# Values of formation energy, volume per atom and density for crystals of space group P4/nmm

We calculated formation energy, volume per atom and density for 12 crystals of space group P4/nmm. The method was SevenNet-l3i5+D3(BJ) and the program was SevenNet. The results are collected in the table below. Unlike the other columns, the mean atomic mass was not computed. It is simply read off from the formula.

```
crystal	formation energy (eV/atom)	volume per atom (Å³)	mean atomic mass (u)	density (g/cm³)
BiOF	-1.9240	14.6	81	9.26
BaHgAsF	-1.7800	23.0	108	7.80
BaTiSnPbO6	-2.3349	13.4	61	7.55
LaBiSe2O	-1.7843	24.5	104	7.08
LaBiS2O	-1.8911	22.4	86	6.36
ZnSnO2	-1.2043	15.0	54	5.98
LaIO	-3.0106	26.1	94	5.98
TaPO5	-2.5926	12.0	42	5.75
RbTlO	-0.8639	31.9	102	5.31
MgSnO2	-1.8458	14.7	44	4.93
RbNaO	-0.9193	22.8	41	3.02
LiHO	-1.5952	8.4	8	1.58
```

The density is highest for BiOF (9.26 g/cm³) and lowest for LiHO (1.58 g/cm³). On the whole, a higher mean atomic mass goes with a higher density in this table. A few crystals may not follow this. RbTlO and BaTiSnPbO6 go against this tendency. RbTlO has the higher mean atomic mass of the two (102 u and 61 u), but its density of 5.31 g/cm³ is lower than that of BaTiSnPbO6, which is 7.55 g/cm³. The heavier atoms of RbTlO would, on their own, raise its density. Its volume per atom, however, is 31.9 Å³, while that of BaTiSnPbO6 is 13.4 Å³. Density is mass divided by volume, so the larger volume makes RbTlO the less dense of the two. Averaged over the 3 crystals that contain bismuth, the density is 7.57 g/cm³. Averaged over all other crystals, it is 5.32 g/cm³.